9 single layers with their ionisation energy and mean nearest-neighbour distance, calculated with revPBE in VASP.

| crystal | ionisation energy (eV) | mean nearest-neighbour distance (Å) |
|---|---|---|
| BiSbI6 | 6.35 | 3.093 |
| WMoS4 | 5.72 | 2.419 |
| WS2 | 5.61 | 2.424 |
| NiPS3 | 5.32 | 2.143 |
| GeS | 5.12 | 2.450 |
| NiAsS3 | 5.10 | 2.335 |
| WSe2 | 5.00 | 2.559 |
| NiSbS3 | 4.88 | 2.376 |
| WTe2 | 4.59 | 2.751 |

In this table, ionisation energy does not follow mean nearest-neighbour distance in any clear way. Ionisation energy is highest for BiSbI6 (6.35 eV) and lowest for WTe2 (4.59 eV).